Below are 9 crystals that contain palladium. For each, degree of spin polarisation near the Fermi level, density of states near the Fermi level and maximum atomic spin moment were calculated with BLYP, using SIESTA 5.4.2. The crystal structures were relaxed beforehand with PBE, a different method.

```
crystal             degree of spin polarisation (%)  DOS within 0.2 eV of the Fermi level (states/eV per atom)  max. spin moment of an atom (μB)
MnFePd6 (P4/mmm)                              20.95                                                        0.7                             4.034
Co2PdRuGe2 (P-6m2)                            44.55                                                        1.2                             0.978
Fe2CoPd (P4/mmm)                              61.27                                                        0.7                             2.899
Co2NiPdPt2 (C2/m)                             62.73                                                        1.1                             1.900
Fe2CoPd (R3m)                                 66.45                                                        0.9                             2.843
Fe4Pd (R-3m)                                  68.31                                                        0.9                             2.718
Co5NiPd (Cm)                                  74.24                                                        1.1                             1.730
CoNiPd2 (P4/mmm)                              82.94                                                        1.6                             1.949
Ni2Pd (Immm)                                  83.24                                                        1.7                             0.738
```

The maximum atomic spin moment is largest for MnFePd6 (4.034 μB) and smallest for Ni2Pd (0.738 μB). Sorted by maximum atomic spin moment, the crystals show a mostly falling density of states near the Fermi level. A crystal with a larger maximum atomic spin moment usually has a lower density of states near the Fermi level. CoNiPd2 and Co5NiPd break the trend. The maximum atomic spin moment is larger for CoNiPd2 (1.949 μB) than for Co5NiPd (1.730 μB). The density of states near the Fermi level is higher for CoNiPd2 (1.6 states/eV per atom) than for Co5NiPd (1.1 states/eV per atom).